This entry covers 8 crystals of space group R32. Their band gaps were calculated with r2SCAN, using Quantum ESPRESSO. Structures were relaxed beforehand with PBEsol. The mean atomic mass needs no calculation. The formula fixes it.

| crystal | mean atomic mass (u) | band gap (eV) |
|---|---|---|
| Zr3Nb3Hg2 | 119 | 0.000 |
| TaNb2N3 | 68 | 0.000 |
| LiTa2AgO6 | 57 | 2.021 |
| KLiTa2O6 | 50 | 2.686 |
| LaYAl2O6 | 38 | 5.306 |
| LaScAl2O6 | 33 | 4.420 |
| KLiNb2O6 | 33 | 2.376 |
| ScAlO3 | 24 | 5.114 |

Where the band gap is larger, the mean atomic mass is mostly lower. LaYAl2O6 has a larger band gap than LaScAl2O6, at 5.306 eV against 4.420 eV. Yet its mean atomic mass is higher, at 38 u against 33 u. The mean band gap is 4.947 eV for the 3 crystals that contain aluminium. It is 1.417 eV for the remaining ones.